**Table of shear modulus, elastic constant C11, band gap and elastic constant C44 for crystals that contain selenium**

Each row is one of 6 crystals that contain selenium. The columns give the shear modulus, elastic constant C11, band gap and elastic constant C44. These are calculated values, obtained with PBEsol in GPAW.

| crystal | shear modulus (GPa) | C11 (GPa) | band gap (eV) | C44 (GPa) |
|---|---|---|---|---|
| GeSe (rock salt) | 50 | 190 | 0.000 | 32.63 |
| MgCd2HgSe4 (I-42m) | 15 | 62 | 0.632 | 21.92 |
| MgCu2SeS2 (I-4m2) | 16 | 112 | 0.000 | 18.78 |
| NaGaSe2 (I4/mcm) | 15 | 41 | 1.543 | 13.16 |
| Li2Ag2TeSe (P4mm) | 16 | 80 | 0.270 | 12.63 |
| HgSe (wurtzite) | 14 | 71 | 0.000 | 11.54 |

Crystals with a higher elastic constant C11 mostly have a smaller band gap. There are exceptions. The trend does not hold for Li2Ag2TeSe and HgSe. Elastic constant C11: 80 GPa for Li2Ag2TeSe, 71 GPa for HgSe. Band gap: 0.270 eV for Li2Ag2TeSe, 0.000 eV for HgSe. So Li2Ag2TeSe has the higher elastic constant C11, but its band gap is larger.